### Results for sheets that contain titanium: band gap and in-plane Young's modulus

For this sheet I ran r2SCAN calculations in VASP 6.6.1 on 9 sheets that contain titanium. The table gives the resulting band gap and in-plane Young's modulus.

```
crystal,band gap (eV),in-plane Young's modulus (N/m)
TiO2,3.14,167.41
ZrTiP2Cl2,1.93,60.00
ZrTiS6,0.90,90.56
TiS3,0.55,96.22
HfTiSe4,0.25,70.97
TiSe2,0.00,66.30
TiTe2,0.00,47.37
HfTiTe4,0.00,47.64
TiCl2,0.00,45.12
```

I find the highest in-plane Young's modulus for TiO2 (167.41 N/m) and the lowest for TiCl2 (45.12 N/m). In most cases, the crystal with the larger band gap also has the higher in-plane Young's modulus. The tendency does not hold for ZrTiP2Cl2 and TiS3: although the band gap of ZrTiP2Cl2 (1.93 eV) is larger than that of TiS3 (0.55 eV), the in-plane Young's modulus of ZrTiP2Cl2 (60.00 N/m) is lower than that of TiS3 (96.22 N/m).